Table of mean nearest-neighbour distance and band gap: films with (11-20) faces

For 11 films with (11-20) faces, the mean nearest-neighbour distance and band gap given here were computed at the PBEsol level using VASP.

| crystal | crystal structure | film | mean nearest-neighbour distance (Å) | band gap (eV) |
|---|---|---|---|---|
| Re(11-20) | hcp | 9.6 Å | 2.568 | 0.00 |
| InCuO2(11-20) | P3m1 | 5.1 Å | 1.988 | 0.00 |
| GePb2C(11-20) | R3m | 9.9 Å | 2.271 | 0.00 |
| Hf2P2S(11-20) | P-3m1 | 5.6 Å | 2.414 | 0.00 |
| Cd2Ge3Te5(11-20) | – | 10 Å, Cd at the surface | 2.804 | 0.00 |
| GaIn4Sb3As2(11-20) | R3m | 6.7 Å | 2.677 | 0.19 |
| InAs(11-20) | wurtzite | 8.6 Å | 2.612 | 1.08 |
| MgCdSe2(11-20) | R-3m | 3.9 Å | 2.533 | 1.24 |
| Al2Ga3SbAs4(11-20) | R3m | 4.1 Å | 2.425 | 1.55 |
| Gd2SeO2(11-20) | P-3m1 | 3.9 Å | 2.275 | 2.00 |
| ScAlN2(11-20) | P3m1 | 6.7 Å | 1.889 | 2.27 |

Of all entries, Cd2Ge3Te5(11-20) shows the largest mean nearest-neighbour distance (2.804 Å). At the other end stands ScAlN2(11-20), with 1.889 Å. The mean nearest-neighbour distances and band gaps listed here do not follow each other in any evident way. With mean nearest-neighbour distances of 2.568 Å and 2.533 Å, Re(11-20) and MgCdSe2(11-20) are nearly alike in this respect, but their band gaps, 0.00 eV and 1.24 eV, are clearly apart.